Each row is one of 9 crystals that contain boron. The columns hold Poisson's ratio and maximum zone-centre phonon frequency without LO shift. The values come from PET-MAD-S 1.6+D3(BJ) calculations run in UPET 0.3.1.

```
crystal    structure  Poisson's ratio  max. phonon at Γ, no LO shift (cm⁻¹)
ScAl3B2N6         P1             0.26                                 967.1
AlBPN           P3m1             0.21                                 809.6
InBAsN         P-6m2             0.29                                 731.2
Al2GaBN4       I-42m             0.23                                 805.5
B2PN           P-4m2             0.16                                1006.4
SiBPN4            R3             0.31                                1396.6
InB7N8            Cm             0.20                                1452.6
ScB7N8            Cm             0.27                                1530.8
AlBAsN         P-6m2             0.27                                 952.3
```

The maximum zone-centre phonon frequency without LO shift ranges from 731.2 cm⁻¹ for InBAsN to 1530.8 cm⁻¹ for ScB7N8. In this table, Poisson's ratio and maximum zone-centre phonon frequency without LO shift show no clear relation. The mean maximum zone-centre phonon frequency without LO shift is 883.6 cm⁻¹ for the 4 crystals that contain aluminium. For the remaining crystals it is 1223.5 cm⁻¹.